Band gaps for a set of crystals that contain aluminium

The following table covers 9 crystals that contain aluminium. The band gaps given there were calculated in VASP with G0W0@PBE. Before these calculations, the structures were relaxed with PBEsol. The column for mean atomic mass requires no calculation, since it follows from the formula.

```
crystal    structure  mean atomic mass (u)  band gap (eV)
AlInSbP         Pmm2                    74           0.79
InAlSb2          R3m                    96           1.07
Al3SbAs2       I-4m2                    59           1.77
Al2InAsP2      I-4m2                    51           2.14
Y2AlInN4        P2/m                    47           2.24
Sc2AlInN4      P-4m2                    36           2.71
NbAlO4          P2/c                    31           4.88
LaAlO3          Imma                    43           5.30
YAlO3           Imma                    33           6.37
```

Of the crystals in the table, YAlO3 has the largest band gap, at 6.37 eV, and AlInSbP has the smallest band gap, at 0.79 eV. Crystals with a higher mean atomic mass tend, on the whole, to have a smaller band gap. This does not hold for InAlSb2 and AlInSbP. The mean atomic mass of InAlSb2 is higher, at 96 u against 74 u, but its band gap is larger, at 1.07 eV against 0.79 eV. The mean band gap is 5.52 eV for the 3 crystals that contain oxygen, against 1.79 eV for the rest.